**Calculated density of states near the Fermi level, degree of spin polarisation near the Fermi level and Fermi velocity for crystals that contain cobalt**

The table lists density of states near the Fermi level, degree of spin polarisation near the Fermi level and Fermi velocity for 14 crystals that contain cobalt, all calculated with SCAN in VASP 6.6.1. The geometries used here come from an earlier relaxation with PBEsol.

| crystal | structure | DOS within 0.2 eV of the Fermi level (states/eV per atom) | degree of spin polarisation (%) | mean Fermi velocity (×10⁵ m/s) |
|---|---|---|---|---|
| CoNiRu | I4mm | 0.972 | 3.62 | 3.76 |
| CoNiCu2 | P4mm | 0.687 | 54.27 | 3.53 |
| MgCoO2 | P4/mmm | 0.335 | 73.10 | 3.53 |
| MnFe2Co | Cmmm | 0.636 | 1.05 | 4.25 |
| CoIr | P-3m1 | 0.919 | 4.97 | 3.71 |
| GaCoCu2 | Heusler | 0.954 | 68.11 | 2.76 |
| FeCoNi | I4mm | 0.813 | 65.01 | 3.44 |
| FeCo3 | Pmmm | 0.542 | 53.54 | 4.86 |
| Co2NiCu | R3m | 0.772 | 63.85 | 3.73 |
| FeCo | R-3m | 0.717 | 63.49 | 3.76 |
| MnCoS | half-Heusler | 0.644 | 100.00 | 2.59 |
| MgCo | WC type | 0.843 | 63.47 | 3.49 |
| Co2NiPt | C2/m | 0.844 | 62.44 | 3.62 |
| Al2CoIr | P4/mmm | 0.216 | 33.99 | 6.49 |

Set side by side, Fermi velocity and degree of spin polarisation near the Fermi level mostly run against each other, a higher Fermi velocity going with a lower degree of spin polarisation near the Fermi level. An exception is Co2NiCu against CoNiCu2. Its Fermi velocity is higher (3.73 ×10⁵ m/s against 3.53 ×10⁵ m/s), yet its degree of spin polarisation near the Fermi level is higher (63.85 % against 54.27 %). A further pair goes against the trend as well. Compared with CoNiRu, FeCo3 has the higher Fermi velocity, 4.86 ×10⁵ m/s against 3.76 ×10⁵ m/s, but its degree of spin polarisation near the Fermi level, at 53.54 %, is higher than the 3.62 % of CoNiRu. CoIr and FeCo have nearly the same Fermi velocity (3.71 ×10⁵ m/s and 3.76 ×10⁵ m/s), but their degree of spin polarisation near the Fermi level differs clearly: 4.97 % against 63.49 %. The highest degree of spin polarisation near the Fermi level in the table belongs to MnCoS (100.00 %), the lowest degree of spin polarisation near the Fermi level to MnFe2Co (1.05 %).